This table covers 18 crystals that contain yttrium. Their band gap and effective electron mass come from SCAN calculations run in VASP 6.6.1. All calculations use structures previously relaxed with PBEsol. The mean atomic mass column is derived from each formula rather than computed.

| crystal | mean atomic mass (u) | band gap (eV) | electron mass (mₑ) |
|---|---|---|---|
| Y3InN4 (I4/mmm) | 54.70 | 1.32 | 0.22 |
| YNbO4 (P2/c) | 40.97 | 3.80 | 2.06 |
| YAlGaBiO6 (R3) | 49.06 | 3.25 | 0.47 |
| YAlN2 (R-3m) | 35.98 | 1.10 | 0.33 |
| Y2GaBN4 (P3m1) | 39.30 | 1.04 | 0.21 |
| YSc2AlN4 (P1) | 32.73 | 0.81 | 0.31 |
| Y2Sc3N5 (R-3m) | 38.27 | 0.33 | 0.21 |
| YScTaNbO8 (P2) | 44.64 | 4.14 | 2.29 |
| LaYTe3 (P3m1) | 122.12 | 1.00 | 0.38 |
| YAgTeS (R3m) | 89.11 | 1.38 | 0.98 |
| YInN2 (R-3m) | 57.94 | 2.12 | 0.20 |
| YSc3In3N7 (R3m) | 47.59 | 1.20 | 0.54 |
| Y2ScAlN4 (R3m) | 38.22 | 0.62 | 0.28 |
| La3YSc4O12 (Im-3m) | 43.87 | 3.12 | 0.63 |
| LaYSe3 (P3m1) | 92.95 | 1.98 | 0.56 |
| Y2WSiO8 (I-4) | 43.14 | 3.22 | 2.16 |
| YGaN2 (R-3m) | 46.66 | 1.99 | 0.43 |
| Y2GaInO6 (P-6m2) | 45.83 | 2.80 | 0.40 |

At 2.29 mₑ, the effective electron mass of YScTaNbO8 is the largest in the set, and at 0.20 mₑ, that of YInN2 is the smallest. Where the effective electron mass is larger, the band gap is usually larger too. Compare LaYTe3 with YInN2: the effective electron mass is 0.38 mₑ against 0.20 mₑ, while the band gap is 1.00 eV against 2.12 eV, so LaYTe3 has the smaller band gap despite the larger effective electron mass. YAgTeS and YAlGaBiO6 form a further exception. The effective electron mass of YAgTeS, 0.98 mₑ, is larger than the 0.47 mₑ of YAlGaBiO6, but its band gap, 1.38 eV, is smaller than the 3.25 eV of YAlGaBiO6. A mean effective electron mass of 1.33 mₑ holds for the 6 crystals that contain oxygen. The remaining ones average 0.39 mₑ.